For this exercise I calculated the band gaps of 7 crystals of two elements with PBE+U, running VASP 6.6.1, and collected the results in the table below. I took crystal structures that had already been relaxed with PBEsol. I did not calculate the mean atomic mass. It comes directly from the chemical formula.

| crystal | structure | band gap (eV) | mean atomic mass (u) |
|---|---|---|---|
| CoO | R-3m | 0.0 | 37.5 |
| NiO | R-3m | 3.3 | 37.3 |
| ZrO2 | P4_2/nmc | 4.1 | 41.1 |
| V2O5 | Pmmn | 2.4 | 26.0 |
| ZnO | wurtzite | 1.4 | 40.7 |
| MnS | R-3m | 2.2 | 43.5 |
| Ta2O5 | Cmmm | 2.2 | 63.1 |

Mean atomic mass does not follow band gap here in any way I can make out. Of all entries, ZrO2 has the largest band gap, at 4.1 eV, and CoO the smallest, at 0.0 eV.